## Calculated distance to the site's neighbours and density of states near the Fermi level of point defects in crystals that contain platinum

The table below lists the distance to the site's neighbours and density of states near the Fermi level of 7 point defects in crystals that contain platinum, all calculated with PBE in the unnamed code.

```
crystal      crystal structure                      defect  mean distance to neighbours (Å)  DOS within 0.4 eV of the Fermi level (states/eV per atom)
Pt3Ru5                    Pmm2                    16.7% Au                             2.79                                                       1.17
Fe3CoNi3Pt5               P2/m                    16.7% Al                             2.67                                                       0.82
Y2ZnPt                  P4/mmm                      10% Ga                             3.30                                                       0.61
GaHg2PtPb2                R-3m  Ir-doped, cell of 24 atoms                             2.89                                                       0.39
CoPtSiGe                    Pm                      25% Ga                             2.64                                                       0.37
Pt2Si3                P6_3/mmc  Fe-doped, cell of 30 atoms                             2.37                                                       0.31
NiPtIr2Si4                  Pm  Al-doped, cell of 32 atoms                             2.60                                                       0.26
```

Y2ZnPt with 10% Ga has the largest distance to the site's neighbours in the table, 3.30 Å, and Fe-doped Pt2Si3 the smallest distance to the site's neighbours, 2.37 Å. On the whole, a larger distance to the site's neighbours goes with a higher density of states near the Fermi level in this table. Compared with Pt3Ru5 with 16.7% Au, Y2ZnPt with 10% Ga has the larger distance to the site's neighbours (3.30 Å against 2.79 Å). Even so, its density of states near the Fermi level is lower: 0.61 states/eV per atom against 1.17 states/eV per atom. Likewise, Ir-doped GaHg2PtPb2 has a larger distance to the site's neighbours than Fe3CoNi3Pt5 with 16.7% Al (2.89 Å versus 2.67 Å), while its density of states near the Fermi level is lower, with 0.39 states/eV per atom for Ir-doped GaHg2PtPb2 against 0.82 states/eV per atom for Fe3CoNi3Pt5 with 16.7% Al. For Fe3CoNi3Pt5 with 16.7% Al, the distance to the site's neighbours is 2.67 Å and the density of states near the Fermi level is 0.82 states/eV per atom. For CoPtSiGe with 25% Ga, the distance to the site's neighbours is nearly the same at 2.64 Å, while the density of states near the Fermi level is clearly different at 0.37 states/eV per atom.